For 8 crystals of space group P-4m2 that contain oxygen, the maximum zone-centre phonon frequency without LO shift and mean nearest-neighbour distance were calculated with rigid-ion Morse, using LAMMPS, and are given below.

```json
[
  {"crystal": "Si3SnO8", "max. phonon at Γ, no LO shift (cm⁻¹)": 1081, "mean nearest-neighbour distance (Å)": 1.631},
  {"crystal": "TiSi2SnO8", "max. phonon at Γ, no LO shift (cm⁻¹)": 1044, "mean nearest-neighbour distance (Å)": 1.650},
  {"crystal": "SiGeSn2O8", "max. phonon at Γ, no LO shift (cm⁻¹)": 1023, "mean nearest-neighbour distance (Å)": 1.706},
  {"crystal": "Li4Zr2SiGeO10", "max. phonon at Γ, no LO shift (cm⁻¹)": 1006, "mean nearest-neighbour distance (Å)": 1.856},
  {"crystal": "Al2O3", "max. phonon at Γ, no LO shift (cm⁻¹)": 958, "mean nearest-neighbour distance (Å)": 1.929},
  {"crystal": "MgZn3O4", "max. phonon at Γ, no LO shift (cm⁻¹)": 675, "mean nearest-neighbour distance (Å)": 1.967},
  {"crystal": "ZrGeO4", "max. phonon at Γ, no LO shift (cm⁻¹)": 1000, "mean nearest-neighbour distance (Å)": 1.969},
  {"crystal": "CaZn5O6", "max. phonon at Γ, no LO shift (cm⁻¹)": 663, "mean nearest-neighbour distance (Å)": 1.995}
]
```

Where the mean nearest-neighbour distance was larger, the maximum zone-centre phonon frequency without LO shift was usually lower. ZrGeO4 and Al2O3 went against this. With a mean nearest-neighbour distance of 1.969 Å, ZrGeO4 exceeded Al2O3, at 1.929 Å, yet the maximum zone-centre phonon frequency without LO shift of ZrGeO4 was 1000 cm⁻¹ and thus higher than the 958 cm⁻¹ of Al2O3.